Calculated density, formation energy and band gap for crystals that contain oxygen

The following density, formation energy and band gap of 12 crystals that contain oxygen were calculated with VASP 6.6.1 at the PBE+D3(BJ) level. Values of mean atomic mass come from the chemical formula rather than from the calculations.

\begin{tabular}{lrrrrr}
\hline
crystal & structure & mean atomic mass (u) & density (g/cm³) & formation energy (eV/atom) & band gap (eV) \\
\hline
GeO2 & P-3m1 & 34.9 & 5.16 & -1.57 & 3.0 \\
Bi2IClO2 & Pmn2\_1 & 102.1 & 7.50 & -1.17 & 2.1 \\
SiCO4 & Cmmm & 17.3 & 3.72 & -0.96 & 2.0 \\
SnSb2O6 & R3 & 50.9 & 5.64 & -1.31 & 1.3 \\
SnO & Cmc2\_1 & 67.4 & 6.39 & -1.24 & 1.2 \\
CdSnO2 & P4/nmm & 65.8 & 6.73 & -1.05 & 1.0 \\
ZnAl2SiO6 & P-3m1 & 24.3 & 3.93 & -2.38 & 0.6 \\
ZnAl2GeO6 & P-3m1 & 28.8 & 4.45 & -2.17 & 0.0 \\
GaInO2 & P3m1 & 54.1 & 5.58 & -1.33 & 0.0 \\
CoAg2GeO4 & P-3m1 & 51.4 & 6.65 & -0.84 & 0.0 \\
In4O3 & P2\_1/m & 72.5 & 6.99 & -1.02 & 0.0 \\
CuHgO2 & P3m1 & 74.0 & 8.71 & -0.22 & 0.0 \\
\hline
\end{tabular}

The density of CuHgO2, 8.71 g/cm³, is the highest density listed, while that of SiCO4, 3.72 g/cm³, is the lowest density. Crystals with a higher density mostly have a higher mean atomic mass as well, though not without exception. The tendency does not hold for SnSb2O6 and GaInO2. With a higher density (5.64 g/cm³ against 5.58 g/cm³), SnSb2O6 still has a lower mean atomic mass (50.9 u against 54.1 u).